## Computed density, effective hole mass and formation energy for a set of crystals that contain carbon

Each row gives the density, effective hole mass and formation energy of one of 11 crystals that contain carbon, as calculated with WC in GPAW 26.7.0.

```
crystal     structure  density (g/cm³)  hole mass (mₑ)  formation energy (eV/atom)
Al2CO           I-42d             3.02            1.29                       −1.27
NaCNO             R3m             1.87            2.53                       −0.95
Be2C     antifluorite             2.45            0.30                       −0.26
SiC       zinc blende             3.20            0.49                       −0.26
SiC          wurtzite             3.20            0.73                       −0.26
Al2TeC          I-42d             4.34            0.41                       −0.17
ZrSi5C6          P31m             3.76            1.09                       −0.17
Si5SnC6          P31m             4.10            0.66                       −0.06
ZrSiC2            R3m             4.53            0.77                        0.01
Si5PbC6          P31m             5.09            0.64                        0.07
Cu2CN2         I4/mmm             4.62            0.84                        0.40
```

Of all entries, Cu2CN2 has the highest formation energy, at 0.40 eV/atom, and Al2CO the lowest, at −1.27 eV/atom. Crystals with a higher formation energy mostly have a higher density as well. NaCNO goes against this: its formation energy is higher than that of Al2CO (−0.95 eV/atom against −1.27 eV/atom), yet its density is lower (1.87 g/cm³ against 3.02 g/cm³).